**Minimum optical phonon frequency, estimated Vickers hardness and elastic constant C33 for crystals of space group R3m, as calculated**

For 11 crystals of space group R3m, the table gives the minimum optical phonon frequency, estimated Vickers hardness and elastic constant C33. These are calculated values, obtained with GFN1-xTB in tblite. The mean atomic mass column is read off the formula of each crystal and was not calculated.

\begin{tabular}{lrrrr}
\hline
crystal & mean atomic mass (u) & min. optical phonon at Γ (cm⁻¹) & estimated Vickers hardness (GPa) & C33 (GPa) \\
\hline
B4SbAsP2 & 37.73 & 82 & 17.45 & 337.73 \\
B4SbAs2P & 43.23 & 82 & 17.30 & 336.46 \\
Si8GeSn & 41.60 & 39 & 5.67 & 152.50 \\
AlGa2In2P5 & 55.09 & 37 & 4.89 & 134.25 \\
Al4InP5 & 37.76 & 43 & 5.00 & 132.82 \\
Al3In4P7 & 54.07 & 29 & 4.27 & 122.88 \\
Si2Ge5Sn3 & 77.54 & 26 & 3.75 & 118.97 \\
AlGa4As4N & 61.96 & 33 & 4.21 & 116.20 \\
AlIn6As2P5 & 72.90 & 22 & 3.21 & 106.96 \\
AlGa4SbAs4 & 72.73 & 25 & 3.79 & 106.59 \\
AlGa4As5 & 68.05 & 36 & 4.43 & 105.91 \\
\hline
\end{tabular}

The mean minimum optical phonon frequency is 63 cm⁻¹ for the 3 crystals that contain antimony and 33 cm⁻¹ for all the others. There is a tendency for the minimum optical phonon frequency and the estimated Vickers hardness to rise together: crystals with a higher minimum optical phonon frequency usually have a higher estimated Vickers hardness. Al4InP5 and Si8GeSn go against the tendency. Although the minimum optical phonon frequency of Al4InP5 is higher (43 cm⁻¹ versus 39 cm⁻¹), its estimated Vickers hardness is lower than that of Si8GeSn (5.00 GPa versus 5.67 GPa).

Whether all of these crystals can be made is not something these calculations reveal. Some exist only on paper.